Given below are bulk modulus, Debye temperature and longitudinal speed of sound of 18 crystals of three elements, as calculated with SevenNet-0 using SevenNet 0.13.0.

| crystal | bulk modulus (GPa) | elastic Debye temperature (K) | longitudinal speed of sound (km/s) |
|---|---|---|---|
| Mg7HgTe8 (Pm) | 36 | 173 | 3.5 |
| TiTaW2 (Cmm2) | 202 | 188 | 4.0 |
| TiCo2Sn (Heusler) | 164 | 188 | 4.7 |
| CdPb3S4 (Pmmm) | 54 | 206 | 3.5 |
| TiTaW2 (Heusler) | 212 | 210 | 4.2 |
| CdSnF4 (R-3m) | 85 | 230 | 4.4 |
| Nb5VPt2 (P-4m2) | 198 | 247 | 4.8 |
| Gd3GaO6 (Cm) | 64 | 291 | 4.0 |
| Sr3PbO4 (Pm-3m) | 74 | 315 | 4.5 |
| TiNbCo4 (Pmma) | 187 | 368 | 5.6 |
| TaNbP2 (Pmm2) | 193 | 377 | 5.8 |
| HfCrC2 (R-3m) | 191 | 500 | 5.8 |
| Ta3Nb2C5 (C2/m) | 306 | 502 | 6.5 |
| MgCuO3 (R-3) | 136 | 505 | 6.7 |
| WMoN2 (Cc) | 367 | 517 | 6.7 |
| VGeO4 (P-42_1m) | 210 | 607 | 7.8 |
| Ti4CrN5 (Immm) | 278 | 703 | 8.8 |
| SiCO4 (P2) | 90 | 735 | 7.9 |

- The highest Debye temperature is found for SiCO4 (735 K), the lowest for Mg7HgTe8 (173 K).
- Where the longitudinal speed of sound is higher, the Debye temperature is usually higher as well.
- Against this trend, the Debye temperature of TiCo2Sn (188 K) is lower than that of Gd3GaO6 (291 K), even though the longitudinal speed of sound of TiCo2Sn (4.7 km/s) is higher than that of Gd3GaO6 (4.0 km/s).